### Mean nearest-neighbour distance and longitudinal speed of sound for a set of crystals of space group R-3m

This table collects calculated mean nearest-neighbour distance and longitudinal speed of sound for 7 crystals of space group R-3m. The calculations were carried out in SevenNet with SevenNet-0. It should be said that the mean atomic mass is taken from the formula and is not an output of the calculations.

| crystal | mean nearest-neighbour distance (Å) | mean atomic mass (u) | longitudinal speed of sound (km/s) |
|---|---|---|---|
| CuAsTe2 | 2.82 | 98 | 3.703 |
| InFe2Co4Pb | 2.58 | 84 | 4.702 |
| HfNbB2 | 2.36 | 73 | 6.193 |
| Al4Ni3Ag | 2.59 | 49 | 5.578 |
| AlCu | 2.60 | 45 | 5.250 |
| Al4AsP3 | 2.54 | 34 | 7.470 |
| Ti4CrN5 | 2.10 | 31 | 8.386 |

Looking at the longitudinal speed of sound, the two ends of the range are Ti4CrN5 at 8.386 km/s and CuAsTe2 at 3.703 km/s. The data suggest that the longitudinal speed of sound tends to decrease as the mean atomic mass increases, even if not every crystal follows this. HfNbB2 and AlCu are a case where the tendency fails, since HfNbB2 has the higher mean atomic mass (73 u compared with 45 u) but a longitudinal speed of sound that is higher (6.193 km/s compared with 5.250 km/s).